This table holds calculated values of the lattice parameter a, estimated Vickers hardness and longitudinal speed of sound for 6 crystals of space group I2_12_12_1, obtained with PET-OMat-S in UPET.

| crystal | a (Å) | estimated Vickers hardness (GPa) | longitudinal speed of sound (km/s) |
|---|---|---|---|
| SiC | 4.40 | 16.67 | 10.465 |
| GaBP2 | 5.02 | 11.96 | 7.539 |
| GaBSbP | 5.32 | 7.93 | 5.558 |
| SiGe | 5.60 | 7.91 | 6.098 |
| AlGaAsP | 5.62 | 6.54 | 5.815 |
| SiSn | 6.06 | 5.03 | 4.702 |

The longitudinal speed of sound is highest for SiC, at 10.465 km/s, and lowest for SiSn, at 4.702 km/s. On the whole, the longitudinal speed of sound falls as the lattice parameter a rises, with some exceptions. An exception is SiGe: its lattice parameter a of 5.60 Å is larger than that of GaBSbP (5.32 Å), while its longitudinal speed of sound of 6.098 km/s is higher than that of GaBSbP (5.558 km/s).